**Lattice parameter a and maximum atomic spin moment for crystals of space group P-42_1m**

For 6 crystals of space group P-42_1m, the table shows lattice parameter a and maximum atomic spin moment. These are results of PBE+U calculations run in VASP. The mean atomic mass comes from the formula, not from the calculations.

```
crystal	a (Å)	max. spin moment of an atom (μB)	mean atomic mass (u)
Rb2FeP2O7	8.26	3.7	33.4
Mg2CoSi2O7	7.61	2.7	23.0
Ba2CoSi2O7	8.29	2.7	41.8
Sr2CoSi2O7	8.10	2.7	33.5
Ca2CoSi2O7	7.90	2.7	25.6
Ca2Ni2SiO7	7.78	2.0	28.1
```

Of the crystals listed, Ba2CoSi2O7 has the largest lattice parameter a (8.29 Å). The smallest belongs to Mg2CoSi2O7 (7.61 Å). On the whole, the lattice parameter a is larger where the mean atomic mass is higher. Not every pair follows the tendency. Sr2CoSi2O7 has a higher mean atomic mass than Rb2FeP2O7 (33.5 u and 33.4 u), but its lattice parameter a is smaller (8.10 Å and 8.26 Å). The lattice parameter a increases step by step in Mg2CoSi2O7 7.61 Å, Ca2CoSi2O7 7.90 Å, Sr2CoSi2O7 8.10 Å, Ba2CoSi2O7 8.29 Å, a series in which one element descends one group.